Crystals of two elements: calculated linear thermal expansion coefficient at 300 K, isotopically pure lattice thermal conductivity at 300 K, Young's modulus and transverse speed of sound

The table below gives the linear thermal expansion coefficient at 300 K, isotopically pure lattice thermal conductivity at 300 K, Young's modulus and transverse speed of sound for 9 crystals of two elements, all of them calculated with PBEsol in VASP.

| crystal | linear thermal expansion at 300 K (×10⁻⁶/K) | lattice thermal conductivity at 300 K, single isotopes (W/(m K)) | Young's modulus (GPa) | transverse speed of sound (km/s) |
|---|---|---|---|---|
| KF (rock salt) | 33 | 5.63 | 46.5 | 2.662 |
| Rb2S (antifluorite) | 28 | 2.55 | 20.9 | 1.641 |
| Li2O (antifluorite) | 19 | 21.93 | 169.1 | 5.937 |
| Ca3Sb2 (P-3m1) | 19 | 2.23 | 43.1 | 2.096 |
| SrS (rock salt) | 13 | 12.63 | 85.3 | 3.049 |
| GeSe2 (I-42d) | 12 | 1.98 | 27.8 | 1.534 |
| Y2O3 (P-3m1) | 11 | 5.93 | 138.6 | 3.014 |
| GaSb (R-3m) | 7 | 17.80 | 72.2 | 2.280 |
| RuSi (P2_13) | 6 | 15.73 | 285.2 | 3.640 |

The transverse speed of sound and the isotopically pure lattice thermal conductivity at 300 K broadly go together in this table. A higher transverse speed of sound usually comes with a higher isotopically pure lattice thermal conductivity at 300 K. An exception is SrS: its transverse speed of sound of 3.049 km/s is higher than that of GaSb (2.280 km/s), but its isotopically pure lattice thermal conductivity at 300 K is lower, 12.63 W/(m K) compared with 17.80 W/(m K). I find the highest isotopically pure lattice thermal conductivity at 300 K for Li2O (21.93 W/(m K)) and the lowest isotopically pure lattice thermal conductivity at 300 K for GeSe2 (1.98 W/(m K)).